Calculated effective electron mass and minimum direct gap for 7 sheets that contain tungsten are given in the table. The calculations used optB88-vdW as implemented in CP2K.

```
crystal          form  electron mass (mₑ)  minimum direct gap (eV)
WSe2         3 layers                0.59                      1.5
WMoSe4   single layer                0.47                      1.4
W2Se3S       2 layers                0.45                      1.5
WMoTe4   single layer                0.44                      1.0
WMoO4    single layer                0.43                      1.8
WMoS4    single layer                0.41                      1.7
W2TeSe3  single layer                0.40                      1.4
```

The minimum direct gap ranges from 1.0 eV for WMoTe4 to 1.8 eV for WMoO4. I see no clear relation between the minimum direct gap and the effective electron mass in this table.